**Computed band gap and lattice parameter a of crystals of space group P-6m2**

We calculated the band gap and lattice parameter a of 7 crystals of space group P-6m2 with RPBE+D3, using GPAW, and collected the results in the table below. Values of the mean atomic mass were taken from the formula of each crystal rather than from the calculations.

\begin{tabular}{lrrr}
\hline
crystal & band gap (eV) & mean atomic mass (u) & a (Å) \\
\hline
B4SbN3 & 0.00 & 26 & 2.998 \\
AlBPN & 0.27 & 21 & 3.179 \\
InSe & 0.30 & 97 & 4.088 \\
GaBPN & 0.38 & 31 & 3.251 \\
Cu2TeSe & 0.00 & 83 & 3.975 \\
B4PN3 & 0.25 & 15 & 2.736 \\
B4AsN3 & 0.37 & 20 & 2.821 \\
\hline
\end{tabular}

The values gave no indication of a clear link between the band gap and the lattice parameter a. The band gap did not vary monotonically down the group in the series B4PN3 0.25 eV, B4AsN3 0.37 eV, B4SbN3 0.00 eV.